**Computed values for point defects in crystals that contain sulfur: outward shift of the neighbours and maximum shift of a host atom**

Here is what I got for 14 point defects in crystals that contain sulfur. The table lists their outward shift of the neighbours and maximum shift of a host atom, all calculated with MACE-MPA-0 in MACE 0.3.16.

```
crystal    crystal structure                                                      defect  mean outward shift of neighbours (Å)  max. shift of a host atom (Å)
LiAlS2                  P3m1                          S-on-Li antisite, cell of 36 atoms                                   0.2                          0.184
GaCuS2                  R-3m                                Cu vacancy, cell of 27 atoms                                   0.1                          0.103
FeS2                    Pa-3                          Fe-on-S antisite, cell of 24 atoms                                   0.1                          0.073
ScCuS2                  P3m1                                Sc vacancy, cell of 35 atoms                                   0.1                          0.094
AlPbS2F               P4/mmm                                Pb vacancy, cell of 29 atoms                                   0.0                          0.290
WMoS4                      –                   W-on-Mo antisite, sheet, cell of 36 atoms                                   0.0                          0.016
Zn3Cd2S5                 R3m                   S vacancy (site 5 of 5), cell of 29 atoms                                   0.0                          0.741
ReMoTe2S2               Imm2                                Re vacancy, cell of 23 atoms                                  −0.1                          0.278
ZnGa2S4                  I-4                                 S vacancy, cell of 34 atoms                                  −0.1                          0.544
LiGaS2                   R3m                                Li vacancy, cell of 27 atoms                                  −0.1                          0.166
TiSn3S8                 R-3m                                Sn vacancy, cell of 23 atoms                                  −0.2                          0.917
Mg2Zn3S5                 R3m                   S vacancy (site 1 of 5), cell of 29 atoms                                  −0.2                          0.659
Zn3Hg2S5                 R3m                   S vacancy (site 2 of 5), cell of 29 atoms                                  −0.2                          0.673
Hf2SeS3                    –  Hf vacancy (next to 5 S and 1 Se), sheet, cell of 35 atoms                                  −0.3                          2.039
```

As a rough trend, the entries with a larger outward shift of the neighbours have a smaller maximum shift of a host atom. One case that doesn't fit is the S-on-Li antisite in LiAlS2 compared with the W-on-Mo antisite in WMoS4. The outward shift of the neighbours of the S-on-Li antisite in LiAlS2 is 0.2 Å and that of the W-on-Mo antisite in WMoS4 is 0.0 Å, but the maximum shift of a host atom of the S-on-Li antisite in LiAlS2 (0.184 Å) is larger than the 0.016 Å of the W-on-Mo antisite in WMoS4. The maximum shift of a host atom ranges from 0.016 Å for the W-on-Mo antisite in WMoS4 up to 2.039 Å for the Hf vacancy in Hf2SeS3.